## Calculated volume per atom and density for elemental crystals

Calculated values of volume per atom and density for 10 elemental crystals follow. All runs used PBEsol in the unnamed plane-wave code.

\begin{tabular}{lrr}
\hline
crystal & volume per atom (Å³) & density (g/cm³) \\
\hline
C (bcc) & 6.42 & 3.11 \\
Ni (P6/mmm) & 10.54 & 9.24 \\
Fe (R-3m) & 13.08 & 7.09 \\
S (bcc) & 14.87 & 3.58 \\
W (Fmmm) & 16.49 & 18.51 \\
Al (P3\_121) & 17.23 & 2.60 \\
Li (P6\_3/mmc) & 20.20 & 0.57 \\
Al (diamond) & 26.97 & 1.66 \\
Na (P-3m1) & 37.81 & 1.01 \\
Ca (I4/mmm) & 40.49 & 1.65 \\
\hline
\end{tabular}

The volume per atom is largest for Ca (40.49 Å³) and smallest for C (6.42 Å³). Where the density is higher, the volume per atom is mostly smaller. W runs against this: its density is higher than that of C (18.51 g/cm³ against 3.11 g/cm³), but its volume per atom is larger (16.49 Å³ against 6.42 Å³). Why W is denser than C: its mean atomic mass is 183.8 u, against 12.0 u. This more than offsets its larger volume per atom, as density equals mean atomic mass divided by volume per atom. Ca and Li also deviate. The density of Ca is higher (1.65 g/cm³ against 0.57 g/cm³), but its volume per atom, 40.49 Å³, is larger than the 20.20 Å³ of Li. Despite a larger volume per atom, Ca has the higher density. Its atoms weigh 40.1 u on average against 6.9 u for Li, and since density is mean atomic mass over volume per atom, the heavier atoms explain the result.